None of the values in this table are measured. The mean nearest-neighbour distance and formation energy of these 16 crystals that contain tin come from PET-OMat-S calculations carried out in UPET.

| crystal | structure | mean nearest-neighbour distance (Å) | formation energy (eV/atom) |
|---|---|---|---|
| RbTlSn2I6 | P4/mmm | 3.372 | −0.810 |
| CsSnIBr2 | P4/mmm | 3.236 | −1.268 |
| Sn7TeSe6 | C2/m | 3.026 | −0.415 |
| InAuPdSn | F-43m | 2.992 | −0.080 |
| InAu4Sn | R3 | 2.852 | −0.116 |
| Ge2Sn3Pb | P3m1 | 2.765 | 0.158 |
| Cu2AgSn | Amm2 | 2.723 | 0.048 |
| Zn3Pt3Sn2 | P-6m2 | 2.723 | −0.271 |
| NiCu5Sn2 | Pmm2 | 2.609 | −0.031 |
| Fe3Sn | Fm-3m | 2.602 | 0.075 |
| SiGeSn | Imma | 2.522 | 0.121 |
| MnCr3GaSn | P4mm | 2.502 | 0.132 |
| Si4GeSn7C4 | Cm | 2.242 | 0.214 |
| Mo3GeSnC3 | P3m1 | 2.093 | 0.555 |
| Ge3Sn3N8 | R-3m | 1.998 | 0.164 |
| GeSnC12 | R3m | 1.620 | 0.851 |

Of all the crystals listed, RbTlSn2I6 has the largest mean nearest-neighbour distance (3.372 Å) and GeSnC12 the smallest (1.620 Å). Compare formation energy and mean nearest-neighbour distance and you find that the higher the formation energy, the smaller the mean nearest-neighbour distance, in most but not all cases. A counterexample is Ge2Sn3Pb, which has a higher formation energy than NiCu5Sn2 (0.158 eV/atom against −0.031 eV/atom) and still a mean nearest-neighbour distance that is larger (2.765 Å against 2.609 Å). Another pair that goes against the trend is InAuPdSn and Zn3Pt3Sn2. The formation energy of InAuPdSn is higher, −0.080 eV/atom versus −0.271 eV/atom, but its mean nearest-neighbour distance of 2.992 Å is larger than the 2.723 Å of Zn3Pt3Sn2.